### Effective electron mass and density in a set of crystals that contain indium

For 10 crystals that contain indium, the effective electron mass and density were calculated with PBE using CP2K 2026.2, and the results are given below.

```
crystal      structure  electron mass (mₑ)  density (g/cm³)
KInTe2          I4/mcm               0.278            4.707
Ga3In3AsP5          Cm               0.040            4.466
Al5In3As2P6         C2               0.167            3.593
AlInAs2         Pmn2_1               0.039            4.559
AlInCdO4           R3m               0.206            5.896
VInO4             Cmmm               0.778            5.421
GaIn2BiO6           R3               0.584            7.533
Sc2GaInO6        P-3m1               0.286            4.867
AlInO3              R3               0.259            5.389
AlInP2            P3m1               0.134            3.582
```

The density and the effective electron mass tend to rise together: a higher density usually goes with a larger effective electron mass. An exception is AlInCdO4, whose density of 5.896 g/cm³ is higher than that of Sc2GaInO6 (4.867 g/cm³), while its effective electron mass, 0.206 mₑ, is smaller than that of Sc2GaInO6, 0.286 mₑ. The density ranges from 3.582 g/cm³ for AlInP2 to 7.533 g/cm³ for GaIn2BiO6. On average, the density is 5.821 g/cm³ for the 5 crystals that contain oxygen and 4.181 g/cm³ for the rest. The density is almost equal for VInO4 and AlInO3, at 5.421 g/cm³ and 5.389 g/cm³, while the effective electron mass differs clearly, at 0.778 mₑ and 0.259 mₑ.